### Computed transverse speed of sound, longitudinal speed of sound and Young's modulus for crystals that contain tin

Here are 16 crystals that contain tin. We calculated their transverse speed of sound, longitudinal speed of sound and Young's modulus with MACE-MPA-0, using MACE.

\begin{tabular}{lrrr}
\hline
crystal & transverse speed of sound (km/s) & longitudinal speed of sound (km/s) & Young's modulus (GPa) \\
\hline
SiGeSn2O8 (Cmmm) & 4.38 & 7.722 & 294 \\
Hf3Si2Ge2SnO16 (Pmm2) & 3.95 & 7.092 & 286 \\
Al4SiSnO10 (Amm2) & 4.70 & 8.745 & 238 \\
KSn2BiO6 (Fm-3m) & 3.39 & 6.169 & 212 \\
Ru2Os2GeSn3 (P1) & 2.46 & 4.562 & 196 \\
NaSrSn2O6 (Cmmm) & 3.28 & 5.790 & 148 \\
In2Ni3Sn (P6/mmm) & 2.47 & 4.560 & 131 \\
TlSn2SbO6 (Amm2) & 2.56 & 4.748 & 128 \\
InCuSn2O6 (R3) & 2.63 & 5.114 & 121 \\
Si5Ge6Sn (Cm) & 2.91 & 5.259 & 91 \\
Ta3SnSe6 (P6\_3/mcm) & 2.01 & 3.590 & 80 \\
MgCdSn2O6 (Cm) & 2.16 & 4.207 & 71 \\
Ni3Cu2Sn2 (C2/m) & 1.50 & 3.713 & 50 \\
Si2GeSn3O12 (P2) & 2.16 & 3.725 & 49 \\
Be2GeSnBi4 (I-4) & 1.31 & 2.845 & 34 \\
Zn3Ag3GeSn (Pm) & 0.94 & 2.841 & 21 \\
\hline
\end{tabular}

Put the longitudinal speed of sound next to the Young's modulus. Mostly, when one goes up, so does the other. But look at Si5Ge6Sn and Ru2Os2GeSn3. Si5Ge6Sn has the higher longitudinal speed of sound, 5.259 km/s against 4.562 km/s. Yet its Young's modulus is lower: 91 GPa against 196 GPa. Mean Young's modulus: 172 GPa for the 9 crystals that contain oxygen, 86 GPa for the others.